# Point defects in crystals that contain molybdenum: distance to the site's neighbours, change in volume per atom and density of states near the Fermi level

This entry records distance to the site's neighbours, change in volume per atom and density of states near the Fermi level for 10 point defects in crystals that contain molybdenum. None of the values are measured: each comes from an r2SCAN calculation in VASP.

```json
[
  {"crystal": "WMo", "crystal structure": "CsCl type", "defect": "25% Nb", "mean distance to neighbours (Å)": 2.7509, "change in volume (%)": 1.281, "DOS within 0.4 eV of the Fermi level (states/eV per atom)": 0.470},
  {"crystal": "Mo3Sb7", "crystal structure": "Im-3m", "defect": "16.7% W", "mean distance to neighbours (Å)": 2.8569, "change in volume (%)": 0.219, "DOS within 0.4 eV of the Fermi level (states/eV per atom)": 0.568},
  {"crystal": "Ba2MnMoO6", "crystal structure": "Fm-3m", "defect": "25% Rb", "mean distance to neighbours (Å)": 2.8984, "change in volume (%)": -2.843, "DOS within 0.4 eV of the Fermi level (states/eV per atom)": 0.106},
  {"crystal": "TiMoP2", "crystal structure": "Imm2", "defect": "Cl-doped, cell of 36 atoms", "mean distance to neighbours (Å)": 2.5374, "change in volume (%)": 0.383, "DOS within 0.4 eV of the Fermi level (states/eV per atom)": 0.332},
  {"crystal": "NbWMo", "crystal structure": "P3m1", "defect": "25% Ag", "mean distance to neighbours (Å)": 2.8145, "change in volume (%)": 0.922, "DOS within 0.4 eV of the Fermi level (states/eV per atom)": 0.690},
  {"crystal": "NiMo", "crystal structure": "P4/mmm", "defect": "25% W, +1.6% biaxial strain in the (001) plane", "mean distance to neighbours (Å)": 2.6428, "change in volume (%)": 0.088, "DOS within 0.4 eV of the Fermi level (states/eV per atom)": 0.941},
  {"crystal": "AlMoB", "crystal structure": "Cmcm", "defect": "V-doped, cell of 30 atoms", "mean distance to neighbours (Å)": 2.3003, "change in volume (%)": -0.596, "DOS within 0.4 eV of the Fermi level (states/eV per atom)": 0.211},
  {"crystal": "GaMo3", "crystal structure": "Pm-3n", "defect": "Al-doped, cell of 32 atoms", "mean distance to neighbours (Å)": 2.7633, "change in volume (%)": 0.036, "DOS within 0.4 eV of the Fermi level (states/eV per atom)": 0.421},
  {"crystal": "W3MoSi8", "crystal structure": "Cmmm", "defect": "12.5% Ge", "mean distance to neighbours (Å)": 2.6551, "change in volume (%)": 1.512, "DOS within 0.4 eV of the Fermi level (states/eV per atom)": 0.113},
  {"crystal": "TaWMo2", "crystal structure": "P2/m", "defect": "25% Ti", "mean distance to neighbours (Å)": 2.7718, "change in volume (%)": -0.075, "DOS within 0.4 eV of the Fermi level (states/eV per atom)": 0.551}
]
```

The density of states near the Fermi level is highest for NiMo with 25% W (0.941 states/eV per atom) and lowest for Ba2MnMoO6 with 25% Rb (0.106 states/eV per atom). No obvious pattern links the change in volume per atom of these crystals to their density of states near the Fermi level.